### Mean nearest-neighbour distance, transverse speed of sound, Poisson's ratio and elastic constant C11 of crystals of space group P4/mmm

8 crystals of space group P4/mmm listed. Their mean nearest-neighbour distance, transverse speed of sound, Poisson's ratio and elastic constant C11 were calculated with vdW-DF-cx, run in SIESTA 5.4.2.

<table>
<tr><th>crystal</th><th>mean nearest-neighbour distance (Å)</th><th>transverse speed of sound (km/s)</th><th>Poisson's ratio</th><th>C11 (GPa)</th></tr>
<tr><td>Sc2AlGaN4</td><td>2.1449</td><td>5.7</td><td>0.196</td><td>456</td></tr>
<tr><td>Sc2AlInN4</td><td>2.1165</td><td>5.1</td><td>0.210</td><td>406</td></tr>
<tr><td>YPbPS</td><td>2.8860</td><td>2.7</td><td>0.260</td><td>142</td></tr>
<tr><td>KLaSn2O6</td><td>2.2100</td><td>3.7</td><td>0.261</td><td>286</td></tr>
<tr><td>YPbPTe</td><td>3.0358</td><td>2.3</td><td>0.262</td><td>119</td></tr>
<tr><td>RbSr3AsSe2</td><td>3.0752</td><td>2.2</td><td>0.274</td><td>80</td></tr>
<tr><td>TiPbSO2</td><td>2.2320</td><td>3.2</td><td>0.275</td><td>285</td></tr>
<tr><td>Li2SnPb</td><td>3.0305</td><td>1.5</td><td>0.315</td><td>57</td></tr>
</table>

For elastic constant C11, Sc2AlGaN4 is at the top with 456 GPa and Li2SnPb at the bottom with 57 GPa. Transverse speed of sound and elastic constant C11 give exactly the same ranking in this table. Split the table. The 4 crystals that contain lead have a mean elastic constant C11 of 151 GPa. The remaining ones have 307 GPa.